Distance to the site's neighbours and change in volume per atom computed for a set of point defects in crystals that contain gold

Each of the 7 point defects in crystals that contain gold in the table was calculated with r2SCAN in VASP 6.6.1, and the table gives the resulting distance to the site's neighbours and change in volume per atom.

| crystal | crystal structure | defect | mean distance to neighbours (Å) | change in volume (%) |
|---|---|---|---|---|
| Au2P3 | C2/m | 8.33% As | 2.37 | 1.2 |
| InAuO2 | R-3m | 25% N | 2.14 | 0.0 |
| MgAu | CsCl type | Zn-doped, cell of 32 atoms | 2.86 | 0.0 |
| InAuSn2 | P-6m2 | 25% Zn | 2.86 | -0.7 |
| AuPt | R-3m | Ni-doped, cell of 32 atoms | 2.81 | -0.7 |
| Rb2KAu3Sb2 | R-3m | Ba-doped, cell of 32 atoms | 4.06 | -1.3 |
| K2AuBr4 | P4/mmm | Ca-doped, cell of 28 atoms | 3.12 | -2.2 |

- The largest change in volume per atom in the table belongs to Au2P3 with 8.33% As (1.2 %), the smallest to Ca-doped K2AuBr4 (-2.2 %).
- On the whole, distance to the site's neighbours and change in volume per atom move in opposite directions here: where the distance to the site's neighbours is larger, the change in volume per atom is mostly smaller.
- A departure from this pattern is seen for Zn-doped MgAu and Ni-doped AuPt. Their distances to the site's neighbours are 2.86 Å and 2.81 Å, so Zn-doped MgAu has the larger distance to the site's neighbours, but the changes in volume per atom are 0.0 % and -0.7 %, so the change in volume per atom of Zn-doped MgAu is larger.